For 6 films with (110) faces, the band gap, electron affinity and ionisation energy were calculated with ABINIT at the PBE level and are given in the table. The calculations used crystal structures relaxed with PBEsol.

<table>
<tr><th>crystal</th><th>crystal structure</th><th>film</th><th>band gap (eV)</th><th>electron affinity (eV)</th><th>ionisation energy (eV)</th></tr>
<tr><td>RbH(110)</td><td>rock salt</td><td>12.6 Å</td><td>2.30</td><td>0.9</td><td>3.17</td></tr>
<tr><td>Pb5TeSe4(110)</td><td>C2/m</td><td>8.2 Å</td><td>0.98</td><td>3.7</td><td>4.64</td></tr>
<tr><td>AlN(110)</td><td>zinc blende</td><td>4.6 Å</td><td>1.62</td><td>3.5</td><td>5.15</td></tr>
<tr><td>TiC(110)</td><td>zinc blende</td><td>14.9 Å</td><td>0.16</td><td>3.4</td><td>3.52</td></tr>
<tr><td>SiS2(110)</td><td>I-42d</td><td>7.6 Å</td><td>2.31</td><td>4.4</td><td>6.70</td></tr>
<tr><td>AlP(110)</td><td>zinc blende</td><td>7.7 Å</td><td>1.40</td><td>4.4</td><td>5.78</td></tr>
</table>

For most crystals in the table, a larger electron affinity corresponds to a higher ionisation energy. One exception is Pb5TeSe4(110). Its electron affinity is larger than that of AlN(110) (3.7 eV against 3.5 eV), but its ionisation energy, 4.64 eV, is lower than that of AlN(110), 5.15 eV.